Calculated entropy at 298 K and longitudinal speed of sound of crystals of three elements

For 21 crystals of three elements, we worked out the entropy at 298 K and longitudinal speed of sound. The method was PET-OMAD-S, and the program was UPET 0.3.1. The table shows the values.

```
crystal      structure  entropy at 298 K (J/(K·mol of atoms))  longitudinal speed of sound (km/s)
AlIn2Sb3          Imm2                                   40.6                                 3.8
MgSnO3             R-3                                   16.9                                 6.7
PtIrSi    half-Heusler                                   29.8                                 4.8
NbCoSb    half-Heusler                                   34.5                                 5.0
Zn3Te2S          I-4m2                                   37.4                                 4.1
ScTi2B6           R-3m                                    9.9                                10.8
GaAlP2            P3m1                                   24.6                                 6.5
SrCa3O4          Pm-3m                                   23.4                                 7.2
Ca2MgPd2          Immm                                   37.0                                 4.4
Ti3Ru2Os         P-3m1                                   27.5                                 5.9
TiWN2            P-6m2                                   15.2                                 7.2
ScTi3N4          Pm-3m                                   14.2                                 9.6
TaW2Mo            Pmmm                                   32.7                                 4.8
Nb2AsC        P6_3/mmc                                   22.8                                 6.7
LaOF              R-3m                                   25.3                                 6.1
Y2CdHg          P4/mmm                                   47.8                                 3.4
LuCu2Si2        I4/mmm                                   31.0                                 5.0
Ti4Fe3Re         Im-3m                                   26.3                                 6.0
NbRuSi    half-Heusler                                   31.0                                 5.7
Pd6SnPb          Fm-3m                                   39.7                                 4.3
Rb4Br3Cl         Pm-3m                                   53.1                                 2.7
```

There is a trend in the table. Crystals with a higher entropy at 298 K tend to have a lower longitudinal speed of sound. Compare NbCoSb with PtIrSi. The entropy at 298 K is higher for NbCoSb (34.5 J/(K·mol of atoms)) than for PtIrSi (29.8 J/(K·mol of atoms)). But the longitudinal speed of sound of NbCoSb (5.0 km/s) is higher than that of PtIrSi (4.8 km/s). 5 crystals in the table contain titanium. Their mean longitudinal speed of sound is 7.9 km/s. The other crystals have a mean longitudinal speed of sound of 5.1 km/s. Of all the crystals, ScTi2B6 has the highest longitudinal speed of sound (10.8 km/s). Rb4Br3Cl has the lowest longitudinal speed of sound (2.7 km/s).